# Table of band gaps for crystals that contain antimony

This table holds the band gaps of 13 crystals that contain antimony. The numbers come from PW91 calculations run in FLEUR. The crystal structures were relaxed beforehand with another method, PBEsol. The mean atomic mass is not a calculated result. It follows from the formula.

```json
[
  {"crystal": "La2ZnNiSb4 (P-4m2)", "mean atomic mass (u)": 111, "band gap (eV)": 0.000},
  {"crystal": "Li3Sb (Fm-3m)", "mean atomic mass (u)": 36, "band gap (eV)": 0.765},
  {"crystal": "AgSbS2 (Pmmm)", "mean atomic mass (u)": 73, "band gap (eV)": 0.000},
  {"crystal": "Ag3Sb (Cu3Au type)", "mean atomic mass (u)": 111, "band gap (eV)": 0.000},
  {"crystal": "InSb (rock salt)", "mean atomic mass (u)": 118, "band gap (eV)": 0.000},
  {"crystal": "NaSbSe2 (R-3m)", "mean atomic mass (u)": 76, "band gap (eV)": 0.657},
  {"crystal": "Al3InSb2As2 (Pmm2)", "mean atomic mass (u)": 74, "band gap (eV)": 0.428},
  {"crystal": "Al4SbAs2P (Pmm2)", "mean atomic mass (u)": 51, "band gap (eV)": 0.956},
  {"crystal": "GaInSbP (P3m1)", "mean atomic mass (u)": 84, "band gap (eV)": 0.000},
  {"crystal": "AlGaSbP (Pmm2)", "mean atomic mass (u)": 62, "band gap (eV)": 0.285},
  {"crystal": "TaPbSbO6 (F-43m)", "mean atomic mass (u)": 67, "band gap (eV)": 2.861},
  {"crystal": "AlGa2InSb4 (P3m1)", "mean atomic mass (u)": 96, "band gap (eV)": 0.000},
  {"crystal": "Sr3SbN (Pm-3m)", "mean atomic mass (u)": 80, "band gap (eV)": 0.217}
]
```

Compare the band gap and mean atomic mass columns. Mostly, where the band gap is larger, the mean atomic mass is lower. Compare Sr3SbN (band gap 0.217 eV, mean atomic mass 80 u) with AgSbS2 (band gap 0.000 eV, mean atomic mass 73 u). Sr3SbN has the larger band gap, yet the higher mean atomic mass. NaSbSe2 and AlGaSbP are also an exception. NaSbSe2 has the larger band gap (0.657 eV against 0.285 eV). But its mean atomic mass is higher: 76 u against 62 u.